The density, bulk modulus and estimated Vickers hardness of crystals that contain boron from calculation

I ran PBE calculations in VASP 6.6.1 for 10 crystals that contain boron, and the table gives their density, bulk modulus and estimated Vickers hardness. The mean atomic mass column is derived from the formulas, not from the calculations.

```
crystal          density (g/cm³)  bulk modulus (GPa)  mean atomic mass (u)  estimated Vickers hardness (GPa)
AlB3P4 (P-43m)               2.7              129.81                    23                              15.4
B3P2N (P3m1)                 3.0              189.73                    18                              21.8
Al2B3PN4 (Imm2)              3.2              227.46                    17                              26.0
Al3BN4 (P-43m)               3.3              222.91                    18                              22.0
AlB3N4 (P-43m)               3.4              305.15                    14                              36.1
B6AsP2N3 (P31m)              3.7              202.76                    20                              24.6
AlB3As4 (P-43m)              4.6              105.41                    45                              12.3
GaBSbP (R3m)                 4.9               82.44                    58                               9.3
InB3N4 (P-43m)               5.2              261.51                    25                              21.4
InBAs2 (P-4m2)               5.5               73.91                    69                               6.2
```

At the top of the estimated Vickers hardness range is AlB3N4 with 36.1 GPa, and at the bottom is InBAs2 with 6.2 GPa. The mean atomic mass and the estimated Vickers hardness tend to move in opposite directions in this set. The tendency does not hold for B6AsP2N3 and B3P2N. With 20 u against 18 u, B6AsP2N3 has the higher mean atomic mass, but its estimated Vickers hardness, 24.6 GPa, is higher than that of B3P2N, 21.8 GPa. Crystals that contain nitrogen (6 of them) average 25.3 GPa in estimated Vickers hardness, while the others average 10.8 GPa.